The following table brings together 8 crystals that contain calcium, with basal-plane Drude plasma energy, volume per atom, minimum optical phonon frequency and maximum zone-centre phonon frequency without LO shift for each, as calculated with PBEsol in the program VASP.

| crystal | basal-plane Drude plasma energy (eV) | volume per atom (Å³) | min. optical phonon at Γ (cm⁻¹) | max. phonon at Γ, no LO shift (cm⁻¹) |
|---|---|---|---|---|
| CaGa2 (R-3m) | 6.41 | 23.779 | 130.0 | 194.0 |
| CaPd2Ge2 (I4/mmm) | 5.21 | 18.386 | 78.0 | 235.4 |
| CaZn5 (P6/mmm) | 5.92 | 16.806 | 74.5 | 239.7 |
| CaNi2As2 (I4/mmm) | 4.25 | 16.058 | 42.5 | 251.2 |
| CaFe2As2 (I4/mmm) | 2.82 | 15.798 | 157.8 | 333.9 |
| CaRu2P2 (I4/mmm) | 3.88 | 15.668 | 165.0 | 392.1 |
| CaCu2Si2 (I4/mmm) | 5.53 | 15.792 | 106.6 | 406.1 |
| CaPd2P2 (I4/mmm) | 4.45 | 16.298 | 80.2 | 448.9 |

At one end of the range stands CaGa2, whose basal-plane Drude plasma energy of 6.41 eV is the highest here. At the other end is CaFe2As2, with 2.82 eV. As a rule, crystals with a higher basal-plane Drude plasma energy here also have a larger volume per atom, though the pattern is not without exceptions. CaCu2Si2 and CaNi2As2 go against the tendency: CaCu2Si2 has the higher basal-plane Drude plasma energy of the two (5.53 eV against 4.25 eV), while its volume per atom is smaller (15.792 Å³ against 16.058 Å³).